## Ionisation energy and band gap of films that contain antimony

Using VASP 6.6.1, I obtained the ionisation energy and band gap of 14 films that contain antimony at the HSE06+D3(BJ) level. These calculated values are listed in the table. All calculations start from structures that I relaxed previously with PBE.

```
crystal            crystal structure                     film  ionisation energy (eV)  band gap (eV)
Al3SbAsP(11-20)                 P3m1                    4.1 Å                   6.034            2.6
GaAgSbCl(11-20)                  R3m                    8.7 Å                   5.639            2.1
Sb4Te3S3(010)                   C2/m                    8.2 Å                   5.579            1.9
Bi3SbTe5Se(010)                   Cm                    8.6 Å                   5.471            1.5
GaInSb2(11-20)                  P3m1                    4.5 Å                   5.470            1.9
AlGa2SbAs2(11-20)               P3m1                    8.3 Å                   5.321            1.5
Al5Sb2As3(110)                     –  10 Å, Sb at the surface                   5.195            0.9
In2SbAs(11-20)                   R3m                    9.1 Å                   5.088            1.2
GaIn2Sb2As(100)                 Imm2                    8.9 Å                   4.988            1.4
BaMg2Sb2(10-11)                P-3m1                   14.9 Å                   4.960            1.3
InSb(110)                zinc blende                    9.3 Å                   4.949            1.3
Ga3SbAs2(010)                   Imm2                   18.8 Å                   4.947            1.1
AlGaBiSb(11-20)                  R3m                    9.0 Å                   4.725            1.1
Na6BiSb(11-20)                 P-6m2                   13.6 Å                   3.780            0.4
```

The calculated ionisation energy is lowest for Na6BiSb(11-20), with 3.780 eV, and highest for Al3SbAsP(11-20), with 6.034 eV. On the whole, the ionisation energy rises with the band gap: where the band gap is larger, the ionisation energy is mostly higher too. This does not hold for InSb(110) and Al5Sb2As3(110). Although InSb(110) has the larger band gap (1.3 eV against 0.9 eV), its ionisation energy (4.949 eV) is lower than that of Al5Sb2As3(110) (5.195 eV).